Bulk modulus, density and Young's modulus of crystals of 5 elements

For 11 crystals of 5 elements, the bulk modulus, density and Young's modulus were obtained from PET-OMat-S calculations carried out in UPET 0.3.1, and the results are compiled below.

```
crystal        structure  bulk modulus (GPa)  density (g/cm³)  Young's modulus (GPa)
ZrHf2Ti3C2N4        Amm2                 245            8.383                    395
NbWMo2Si2C2         P3m1                 237            8.804                    298
AlGaNi2Cu2Ru2       P4mm                 179            9.017                    158
BaSrZrMnO6          Pmmm                 137            5.761                    227
MgCdCu4Sn2S8       P-42m                  63            4.296                     64
Ga5InSbAs2P3          Pm                  60            4.740                     92
InTlCu2Se2S2          C2                  54            5.756                     55
CdCu2PbTeS3           Cm                  53            5.641                     47
Ge2SnPbAs2P2          Cm                  47            6.285                     54
AlGaIn2Sb3As          Cm                  44            5.065                     60
Al3In5Sb6AsP          Pm                  44            4.886                     59
```

The Young's moduli range from 47 GPa for CdCu2PbTeS3 to 395 GPa for ZrHf2Ti3C2N4. As a general tendency, crystals whose bulk modulus is higher also have a higher Young's modulus. An exception is provided by CdCu2PbTeS3 and AlGaIn2Sb3As: CdCu2PbTeS3 has the higher bulk modulus (53 GPa against 44 GPa), yet its Young's modulus is lower (47 GPa against 60 GPa). The 3 crystals that contain sulfur show a mean Young's modulus of 55 GPa, compared with 168 GPa for the remaining ones.